Crystals of four elements: calculated density and minimum optical phonon frequency

Calculated values of the density and minimum optical phonon frequency are presented for 10 crystals of four elements. The calculations were carried out with VASP 6.6.1 at the PBE level.

<table>
<tr><th>crystal</th><th>density (g/cm³)</th><th>min. optical phonon at Γ (cm⁻¹)</th></tr>
<tr><td>TaPb2BiO6 (Fm-3m)</td><td>9.4</td><td>−208</td></tr>
<tr><td>In4SbP2N (P-4m2)</td><td>5.3</td><td>37</td></tr>
<tr><td>GaInTeSe (Ima2)</td><td>5.6</td><td>−34</td></tr>
<tr><td>Zr2HfTiSe8 (P-42m)</td><td>6.1</td><td>−43</td></tr>
<tr><td>Zr2HfTiS8 (I-42m)</td><td>4.5</td><td>−37</td></tr>
<tr><td>BaHf2PbO6 (P4/mmm)</td><td>9.1</td><td>−70</td></tr>
<tr><td>Na2TaNbO6 (P4mm)</td><td>5.4</td><td>−111</td></tr>
<tr><td>GaHgS2Cl (P2/m)</td><td>4.9</td><td>−52</td></tr>
<tr><td>SrZrAg2S4 (Cmm2)</td><td>4.8</td><td>40</td></tr>
<tr><td>ScAl2GaN4 (Pm)</td><td>3.9</td><td>147</td></tr>
</table>

The minimum optical phonon frequency is highest for ScAl2GaN4, at 147 cm⁻¹, and lowest for TaPb2BiO6, at −208 cm⁻¹. In broad terms, the minimum optical phonon frequency tends to be lower where the density is higher. GaInTeSe and GaHgS2Cl run counter to this tendency. The density of GaInTeSe (5.6 g/cm³) exceeds that of GaHgS2Cl (4.9 g/cm³), whereas the minimum optical phonon frequency of GaInTeSe (−34 cm⁻¹) is higher than that of GaHgS2Cl (−52 cm⁻¹). Likewise, In4SbP2N exceeds Zr2HfTiS8 in density, with a higher value of 5.3 g/cm³ against 4.5 g/cm³, whilst its minimum optical phonon frequency of 37 cm⁻¹ is higher than the −37 cm⁻¹ obtained for Zr2HfTiS8. Among the 3 crystals that contain oxygen, the mean minimum optical phonon frequency is −130 cm⁻¹. The remaining crystals have a mean of 8 cm⁻¹. Where a phonon frequency in the table is negative, it is to be read as imaginary. An imaginary frequency implies that this form of the structure is not stable.